Calculated volume per atom and formation energy for crystals that contain silver

This table records the volume per atom and formation energy obtained for 14 crystals that contain silver. All values were calculated with SCAN+rVV10 in VASP 6.6.1.

```
crystal       structure  volume per atom (Å³)  formation energy (eV/atom)
Ag2WO4           spinel                  14.3                       −1.38
TiAg3          P6_3/mmc                  16.9                        0.10
AgO            P4_2/mmc                  14.3                       −0.24
InAg2BSe4           I-4                  23.0                       −0.27
YAgO2              R-3m                  16.3                       −2.58
Cu5Ag            P4/mmm                  12.2                        0.06
AgPd2Sn          P4/mmm                  16.6                       −0.31
MnAg3        Cu3Au type                  16.6                        0.06
In3AgSb2Te2       P-4m2                  33.8                       −0.20
Ti3Ag          P6_3/mmc                  16.7                        0.05
CdAg2GeTe4        I-42m                  31.3                       −0.13
Ag4WMoO8          F-43m                  14.2                       −1.37
Al5Ag            P4/mmm                  16.0                       −0.03
Ti3Ag5             Amm2                  16.7                        0.04
```

No clear relation between formation energy and volume per atom was seen in this table. At 33.8 Å³, In3AgSb2Te2 showed the largest volume per atom of the table. Cu5Ag showed the smallest volume per atom, at 12.2 Å³.